Calculated formation energy and band gap of crystals of space group C2/m that contain oxygen

Below are the formation energy and band gap of 8 crystals of space group C2/m that contain oxygen. All values were calculated with r2SCAN, using GPAW 26.7.0.

| crystal | formation energy (eV/atom) | band gap (eV) |
|---|---|---|
| HfMoAs2O2 | -1.4746 | 0.00 |
| Ca4AgAuO6 | -2.1380 | 0.00 |
| HfCd2SnO6 | -2.1869 | 2.46 |
| HfTaRu2O8 | -2.2672 | 0.00 |
| Hf5N5O2 | -2.3212 | 0.00 |
| Mg2Si2GeO8 | -2.6274 | 4.21 |
| Al2O3 | -3.2519 | 5.63 |
| ZrTiO4 | -3.4717 | 3.15 |

In most cases, a crystal whose band gap is larger has a lower formation energy. An exception: HfCd2SnO6, with a larger band gap than Hf5N5O2 (2.46 eV against 0.00 eV), has a formation energy of -2.1869 eV/atom, which is higher than the -2.3212 eV/atom of Hf5N5O2.

These results do not establish that each crystal can be made. Some of the structures exist only on paper.